For this table we calculated the densities of states near the Fermi level of 14 crystals that contain silicon, using vdW-DF-C09 as implemented in SIESTA. The structures used here were relaxed beforehand with PBEsol. Unlike the other columns, the mean atomic mass is worked out from the formula alone.

| crystal | structure | DOS within 0.2 eV of the Fermi level (states/eV per atom) | mean atomic mass (u) |
|---|---|---|---|
| HfTiSi4 | Amm2 | 0.226 | 56.45 |
| ZnSiBiAs | R3m | 0.038 | 94.34 |
| PtSi | P2_13 | 0.223 | 111.58 |
| LaFeSi | P4/nmm | 0.908 | 74.28 |
| PdSi | P2_13 | 0.295 | 67.25 |
| MoSiGe | I4mm | 0.125 | 65.55 |
| YAlSi | Cmcm | 0.279 | 47.99 |
| Pd4SiGe | P-6m2 | 0.462 | 87.73 |
| CoNiSi4 | R-3m | 0.181 | 38.33 |
| FeMoSi2 | P2_1 | 0.786 | 51.99 |
| Si5C3 | Cm | 0.119 | 22.06 |
| SiC | Cm | 0.160 | 20.05 |
| TiWSi4 | Amm2 | 0.532 | 57.34 |
| NiSi | P2_13 | 0.326 | 43.39 |

At the upper end of the density of states near the Fermi level range is LaFeSi, with 0.908 states/eV per atom. At the lower end is ZnSiBiAs, with 0.038 states/eV per atom. Knowing the density of states near the Fermi level of a crystal here tells you little about its mean atomic mass. Similar density of states near the Fermi level does not guarantee similar mean atomic mass: HfTiSi4 has 0.226 states/eV per atom and 56.45 u, while PtSi has 0.223 states/eV per atom and 111.58 u. Along NiSi 0.326 states/eV per atom, PdSi 0.295 states/eV per atom, PtSi 0.223 states/eV per atom, where one element descends its group, the density of states near the Fermi level drops steadily from one member to the next.